For 11 elemental crystals I give here the volume per atom and density. The values come from my own calculations with revPBE+D3(BJ), run in VASP.

| crystal | structure | volume per atom (Å³) | density (g/cm³) |
|---|---|---|---|
| W | bcc | 15.7 | 19.5 |
| Bi | bcc | 29.6 | 11.7 |
| Pb | bcc | 29.7 | 11.6 |
| Mo | bcc | 15.1 | 10.5 |
| Cu | Cmcm | 11.6 | 9.1 |
| Zn | bcc | 14.1 | 7.7 |
| Sn | C2/m | 26.1 | 7.5 |
| In | I4/mmm | 25.7 | 7.4 |
| Ga | C2/c | 17.9 | 6.5 |
| Ge | P4/mmm | 25.6 | 4.7 |
| Al | bcc | 15.7 | 2.9 |

Knowing the volume per atom of a crystal in this table tells little about its density. I compute density as mean atomic mass over volume per atom. For mass in u and volume in Å³, a factor of 1.6605 converts the result to g/cm³. I find the highest density for W and the lowest for Al, at 19.5 g/cm³ and 2.9 g/cm³ respectively.